## Crystals of space group P2/m: lattice parameter b and lattice parameter c

This table covers 10 crystals of space group P2/m. It shows the lattice parameter b and lattice parameter c of each. The values were computed with optB88-vdW, using VASP.

| crystal | b (Å) | c (Å) |
|---|---|---|
| Si3Ge | 3.922 | 6.788 |
| GeSnSe2S2 | 3.687 | 6.394 |
| Fe2NiPt | 2.664 | 4.520 |
| LaLuF6 | 4.011 | 6.959 |
| LuYF6 | 3.891 | 6.739 |
| NiPtRu2 | 2.695 | 4.660 |
| GeSnS4 | 3.591 | 6.240 |
| AlNiCu2 | 2.730 | 4.365 |
| NiPtMo2 | 2.841 | 4.749 |
| SrZn2N2 | 3.425 | 5.625 |

Crystals with a larger lattice parameter c mostly have a larger lattice parameter b as well. This is a tendency, not a strict rule. Compare Fe2NiPt with AlNiCu2. The lattice parameter c is larger for Fe2NiPt, at 4.520 Å against 4.365 Å. The lattice parameter b of Fe2NiPt, 2.664 Å, is nevertheless smaller than that of AlNiCu2, 2.730 Å. Of all crystals here, LaLuF6 has the largest lattice parameter c. Its value is 6.959 Å. The smallest lattice parameter c is that of AlNiCu2, at 4.365 Å. The 4 crystals that contain nickel have a mean lattice parameter c of 4.574 Å. The remaining crystals average 6.457 Å.